**Computed refractive index, volume per atom and birefringence: crystals that contain hydrogen**

Listed below are 11 crystals that contain hydrogen together with their refractive index, volume per atom and birefringence. All values were calculated with PBE using Quantum ESPRESSO 7.5.

```json
[
  {"crystal": "RbLiH2 (P4/mmm)", "long-wavelength refractive index": 1.8, "volume per atom (Å³)": 19.9, "birefringence, extraordinary less ordinary index": -0.0436},
  {"crystal": "Na2PtH4 (I4/mmm)", "long-wavelength refractive index": 1.9, "volume per atom (Å³)": 13.4, "birefringence, extraordinary less ordinary index": -0.0405},
  {"crystal": "CsRbH2 (P4/mmm)", "long-wavelength refractive index": 1.7, "volume per atom (Å³)": 30.7, "birefringence, extraordinary less ordinary index": -0.0062},
  {"crystal": "PH4F (P6_3mc)", "long-wavelength refractive index": 1.4, "volume per atom (Å³)": 16.3, "birefringence, extraordinary less ordinary index": -0.0007},
  {"crystal": "RbNa3H4 (Pm-3m)", "long-wavelength refractive index": 1.8, "volume per atom (Å³)": 18.3, "birefringence, extraordinary less ordinary index": 0.0000},
  {"crystal": "Na4HI3 (Pm-3m)", "long-wavelength refractive index": 1.8, "volume per atom (Å³)": 32.0, "birefringence, extraordinary less ordinary index": 0.0000},
  {"crystal": "SrH2 (fluorite)", "long-wavelength refractive index": 1.9, "volume per atom (Å³)": 16.8, "birefringence, extraordinary less ordinary index": 0.0000},
  {"crystal": "K4H3Br (Pm-3m)", "long-wavelength refractive index": 1.6, "volume per atom (Å³)": 29.2, "birefringence, extraordinary less ordinary index": 0.0000},
  {"crystal": "RbH (rock salt)", "long-wavelength refractive index": 1.7, "volume per atom (Å³)": 27.7, "birefringence, extraordinary less ordinary index": 0.0000},
  {"crystal": "H4NF (P6_3mc)", "long-wavelength refractive index": 1.3, "volume per atom (Å³)": 10.4, "birefringence, extraordinary less ordinary index": 0.0011},
  {"crystal": "Cs2HBr (P4/mmm)", "long-wavelength refractive index": 1.8, "volume per atom (Å³)": 36.3, "birefringence, extraordinary less ordinary index": 0.0028}
]
```

When the birefringence and the volume per atom are compared across the table, no consistent relation is found. Among the listed crystals, the volume per atom is largest for Cs2HBr, at 36.3 Å³, and smallest for H4NF, at 10.4 Å³.

Slightly larger volumes than measured are typical for PBE, so the densities listed here are likely slightly too low.